### Point defects in crystals that contain germanium: density of states near the Fermi level, change in volume per atom and substitution energy

This table contains calculated values of density of states near the Fermi level, change in volume per atom and substitution energy for 6 point defects in crystals that contain germanium. The calculations used r2SCAN and were carried out in VASP.

```
crystal    crystal structure                      defect  DOS within 0.4 eV of the Fermi level (states/eV per atom)  change in volume (%)  substitution energy (eV)
Si3Ge3SnC               Pmm2  Bi-doped, cell of 32 atoms                                                      0.132                 1.045                     0.750
Si4Ge3C                  R3m  Co-doped, cell of 32 atoms                                                      0.147                −1.066                     1.364
HfTiSi3Ge                 Cm  Mg-doped, cell of 24 atoms                                                      0.224                 1.707                     2.560
PdPtGe                 P-62m  Al-doped, cell of 27 atoms                                                      0.255                −0.263                    −1.001
Si7Ge                   R-3m  Sb-doped, cell of 32 atoms                                                      0.422                 2.399                     0.297
TiPdGe                 P-62m  Sn-doped, cell of 27 atoms                                                      0.590                 2.119                     0.832
```

Crystals with a larger change in volume per atom mostly have a higher density of states near the Fermi level as well. Bi-doped Si3Ge3SnC and Co-doped Si4Ge3C deviate from this tendency. Bi-doped Si3Ge3SnC has the larger change in volume per atom of the two (1.045 % against −1.066 %), yet its density of states near the Fermi level is lower than that of Co-doped Si4Ge3C (0.132 states/eV per atom against 0.147 states/eV per atom). Of all entries, Sb-doped Si7Ge has the largest change in volume per atom, 2.399 %, and Co-doped Si4Ge3C the smallest, −1.066 %.